Calculated maximum shift of a host atom and defect formation energy for point defects in crystals that contain selenium

Below are the maximum shift of a host atom and defect formation energy of 15 point defects in crystals that contain selenium. They were calculated with the unnamed code, using PBE.

```
crystal       crystal structure                                                                  defect  max. shift of a host atom (Å)  defect formation energy (eV)
SrSe                  rock salt                                            Se vacancy, cell of 31 atoms                           0.01                         4.579
MgZnSeS                    P3m1                    Se vacancy (next to 1 Mg and 3 Zn), cell of 47 atoms                           0.84                         3.565
MgCdSeS                    P3m1                                            Cd vacancy, cell of 35 atoms                           0.26                         3.402
ZnIn2Se4                    I-4     Zn vacancy, −1% biaxial strain in the (001) plane, cell of 34 atoms                           0.16                         3.285
TaMoSe4                       –             Se vacancy (next to 2 Mo and 1 Ta), sheet, cell of 35 atoms                           0.57                         2.494
TaSn2Se3S3                    –              Sn vacancy (next to 2 S and 4 Se), sheet, cell of 26 atoms                           0.42                         2.243
Hg6TeSe5                   P3m1                              Hg vacancy (site 3 of 6), cell of 35 atoms                           0.25                         1.817
Cd2TeSe                     R3m  Te vacancy, −1.2% biaxial strain in the (0001) plane, cell of 27 atoms                           0.77                         1.781
Cd2Hg3Te3Se2                 Cm                              Hg vacancy (site 3 of 3), cell of 29 atoms                           0.31                         1.768
Zn4Cd3HgSe8                 R3m                                       Cd interstitial, cell of 33 atoms                           2.55                         1.442
TiSeS                         –                                     Se vacancy, sheet, cell of 35 atoms                           0.36                         1.267
Pb3Se2S                    Immm                                        S interstitial, cell of 31 atoms                           1.00                         1.057
Tl3AsSe3                    R3m                                       Tl interstitial, cell of 29 atoms                           0.64                         0.839
AgSe                zinc blende                                     Se-on-Ag antisite, cell of 32 atoms                           0.06                         0.085
CdHgTeSe                   P3m1                                        F interstitial, cell of 37 atoms                           0.38                        -1.683
```

The largest maximum shift of a host atom was found for the Cd interstitial in Zn4Cd3HgSe8, at 2.55 Å. The smallest maximum shift of a host atom belonged to the Se vacancy in SrSe, at 0.01 Å. In these results, maximum shift of a host atom and defect formation energy did not appear to be related in any clear way. The mean maximum shift of a host atom was 1.18 Å for the 3 crystals that contain zinc, and 0.42 Å for the rest. Each defect was neutral, and its energy was calculated for atoms exchanged with the pure elements.